**Debye temperature and minimum optical phonon frequency across crystals of space group Cmmm**

This brief covers 8 crystals of space group Cmmm. The Debye temperature and minimum optical phonon frequency in the table come from my MACE-MPA-0 calculations in MACE.

| crystal | elastic Debye temperature (K) | min. optical phonon at Γ (cm⁻¹) |
|---|---|---|
| Co2NiRu | 511 | 80.02 |
| NbW | 341 | 156.86 |
| BiSbO4 | 377 | 82.71 |
| NbMo | 373 | 175.36 |
| AgRu3 | 411 | -81.60 |
| ErNbO4 | 475 | -202.91 |
| TaCr | 362 | 172.66 |
| TiNbS4 | 390 | 49.65 |

The highest minimum optical phonon frequency in the table belongs to NbMo, at 175.36 cm⁻¹, and the lowest to ErNbO4, at -202.91 cm⁻¹. On the whole, a higher Debye temperature mostly comes with a lower minimum optical phonon frequency here. Co2NiRu and AgRu3 do not fit the tendency. With 511 K against 411 K, Co2NiRu has the higher Debye temperature, while its minimum optical phonon frequency of 80.02 cm⁻¹ is higher than the -81.60 cm⁻¹ of AgRu3.

I report imaginary phonon frequencies with a minus sign. A structure that has one is not stable in the form shown.